We calculated the mean nearest-neighbour distance and estimated Vickers hardness of 19 crystals that contain carbon with PBEsol, using VASP. The results are shown in the table below.

| crystal | structure | mean nearest-neighbour distance (Å) | estimated Vickers hardness (GPa) |
|---|---|---|---|
| SiC3 | P-4m2 | 1.6860 | 40 |
| SiC3 | Imm2 | 1.6240 | 39 |
| Si5CN8 | F-43m | 1.7239 | 33 |
| Si3C5 | P-43m | 1.7338 | 33 |
| SnC7 | P-43m | 1.7044 | 31 |
| Si7SnC8 | F-43m | 1.9018 | 25 |
| Si4SnC5 | Imm2 | 1.9054 | 24 |
| Si3SnC4 | P-43m | 1.9403 | 22 |
| SiC | I2_12_12_1 | 1.7850 | 18 |
| SiSn2C3 | Cmc2_1 | 1.9826 | 17 |
| SiSn3C4 | P-43m | 2.0181 | 15 |
| SiSn5C6 | P31m | 2.0489 | 15 |
| Si2GeC | I-42d | 2.0436 | 15 |
| SnC | P6_3mc | 2.1783 | 13 |
| Si3C | P-3m1 | 2.0168 | 10 |
| Si7C | Amm2 | 2.1381 | 9 |
| Si3C | Cmcm | 1.9204 | 8 |
| Ge5C | I-4m2 | 2.2642 | 8 |
| Sn5C3 | P-43m | 2.3206 | 5 |

There is a tendency in the table: where the estimated Vickers hardness is higher, the mean nearest-neighbour distance is usually smaller. It is a tendency, not a strict law, so some crystals may not follow it. SiSn5C6 does not follow this pattern. Its estimated Vickers hardness of 15 GPa is higher than the 8 GPa of Si3C (Cmcm), yet its mean nearest-neighbour distance, 2.0489 Å, is larger than that of Si3C (Cmcm) (1.9204 Å). The crystal with the highest estimated Vickers hardness is SiC3 (P-4m2) (40 GPa), and the one with the lowest estimated Vickers hardness is Sn5C3 (5 GPa).